# Crystals of space group I4/mmm that contain nitrogen and their calculated maximum zone-centre phonon frequency without LO shift, entropy at 298 K and c-axis thermal expansion coefficient at 300 K

The following table holds 6 crystals of space group I4/mmm that contain nitrogen. For each of them the maximum zone-centre phonon frequency without LO shift, entropy at 298 K and c-axis thermal expansion coefficient at 300 K were calculated with PET-OMAD-S, and the program used was UPET.

| crystal | max. phonon at Γ, no LO shift (cm⁻¹) | entropy at 298 K (J/(K·mol of atoms)) | c-axis thermal expansion coefficient at 300 K (×10⁻⁶/K) |
|---|---|---|---|
| Al2GaN3 | 716 | 13.51 | 10.68 |
| Sc2AlN3 | 727 | 15.32 | 6.63 |
| Sc3AlN4 | 613 | 15.69 | 6.27 |
| Sc3InN4 | 523 | 17.92 | 8.27 |
| Sc2InN3 | 572 | 18.65 | 10.28 |
| Sc3GaN4 | 576 | 17.60 | 11.24 |

In most of the table, the maximum zone-centre phonon frequency without LO shift falls as the entropy at 298 K rises, so that a higher entropy at 298 K tends to come with a lower maximum zone-centre phonon frequency without LO shift. One exception: Sc2AlN3 has a higher entropy at 298 K than Al2GaN3 (15.32 J/(K·mol of atoms) against 13.51 J/(K·mol of atoms)), while its maximum zone-centre phonon frequency without LO shift is higher (727 cm⁻¹ against 716 cm⁻¹).